Calculated with r2SCAN in the unnamed code, the volume per atom, shear modulus, elastic constant C12 and elastic constant C44 of 8 crystals of space group P4_2/mmc are set out below.

| crystal | volume per atom (Å³) | shear modulus (GPa) | C12 (GPa) | C44 (GPa) |
|---|---|---|---|---|
| ReW3 | 15.8 | 139.8 | 192 | 107.9 |
| NiO | 9.6 | 63.0 | 95 | 45.4 |
| CuO | 10.7 | 24.2 | 88 | 9.7 |
| PtSe | 21.6 | 25.2 | 49 | 18.4 |
| PdSe | 21.9 | 13.8 | 44 | 7.7 |
| LiCuS | 14.3 | 38.2 | 42 | 44.9 |
| NiSe | 18.5 | 16.6 | 22 | 5.8 |
| SnSe | 30.2 | 7.0 | 18 | 4.0 |

On the whole, a higher shear modulus goes with a higher elastic constant C44. NiSe is an exception: its shear modulus is higher than that of PdSe (16.6 GPa against 13.8 GPa), yet its elastic constant C44 is lower (5.8 GPa against 7.7 GPa). Of the crystals listed, ReW3 has the highest shear modulus (139.8 GPa) and SnSe the lowest shear modulus (7.0 GPa).